### Crystals of space group Fm-3m that contain tin: calculated longitudinal speed of sound and shear modulus

Here are the longitudinal speed of sound and shear modulus I calculated for 9 crystals of space group Fm-3m that contain tin, using PET-OMat-S as implemented in UPET 0.3.1.

| crystal | longitudinal speed of sound (km/s) | shear modulus (GPa) |
|---|---|---|
| InCu6Sn | 4.1 | 31 |
| InPd6Sn | 4.3 | 46 |
| Ca6SnBiN2 | 5.2 | 42 |
| MnNi6Sn | 5.5 | 76 |
| Al2SnPbO6 | 5.9 | 77 |
| Ti2SnPbO6 | 6.4 | 86 |
| Ba2TiSnO6 | 6.4 | 89 |
| Sc6InSnC2 | 6.6 | 80 |
| K2WSnO6 | 6.9 | 97 |

No crystal in the table has a longitudinal speed of sound above that of K2WSnO6, which is 6.9 km/s, or below that of InCu6Sn, which is 4.1 km/s. The longitudinal speed of sound follows the shear modulus fairly well, in the sense that crystals whose shear modulus is higher mostly have a higher longitudinal speed of sound too. Not every pair fits, though. Ba2TiSnO6 has a shear modulus of 89 GPa and Sc6InSnC2 one of 80 GPa, so Ba2TiSnO6 is the one with the higher shear modulus, and still its longitudinal speed of sound of 6.4 km/s is lower than the 6.6 km/s of Sc6InSnC2.